Below you'll find mean nearest-neighbour distance, density and minimum direct gap for 18 crystals that contain magnesium. These are calculated values. I used VASP with PBEsol+U. The mean atomic mass is not a result of the runs. It comes from the formula.

```
crystal     structure  mean atomic mass (u)  mean nearest-neighbour distance (Å)  density (g/cm³)  minimum direct gap (eV)
BaSrMg4Sb4       P2/m                    81                                2.977              4.4                      0.8
SrCaMg4Sb4       P2/m                    71                                2.933              4.1                      0.8
SrYbMg4Sb4       P2/m                    84                                2.925              4.9                      0.7
Mg4CdSe4S        Imm2                    56                                2.543              3.6                      2.0
MgPbS2           P3m1                    74                                2.540              4.4                      1.5
MgZnTeSe         Pmm2                    74                                2.538              4.5                      1.3
Mg2SeS           P3m1                    40                                2.487              2.7                      2.5
MgS          wurtzite                    28                                2.444              2.1                      3.3
MgZn5S6          P3m1                    45                                2.293              4.0                      2.8
MgMoN2       P6_3/mmc                    37                                2.118              6.4                      1.6
MgO         rock salt                    20                                2.105              3.6                      4.7
Mg5ZnO6          C2/m                    24                                2.095              4.2                      4.2
MgZnIr4O8       F-43m                    70                                2.023             10.3                      0.8
MgZnRh4O8       F-43m                    45                                1.989              6.9                      0.9
MgO          wurtzite                    20                                1.974              2.8                      3.4
MgZnO2          P-6m2                    30                                1.974              4.8                      2.8
Mg2GeO4         I-42d                    26                                1.825              3.6                      3.3
MgV2O6           C2/m                    25                                1.747              3.1                      2.9
```

Crystals with a larger minimum direct gap mostly have a lower mean atomic mass. It's a tendency, not a rule. MgZnIr4O8 and MgPbS2 are a counterexample. With 1.5 eV against 0.8 eV, MgPbS2 has the larger minimum direct gap. But its mean atomic mass is higher: 74 u, against 70 u for MgZnIr4O8.

Likewise for MgZn5S6 and MgMoN2. For MgZn5S6 the minimum direct gap is 2.8 eV, for MgMoN2 it is 1.6 eV. So MgZn5S6 has the larger minimum direct gap. But the mean atomic mass of MgZn5S6 (45 u) is higher than that of MgMoN2 (37 u). Group the crystals by whether they contain strontium. The 3 that do have a mean minimum direct gap of 0.8 eV. The others come to 2.5 eV.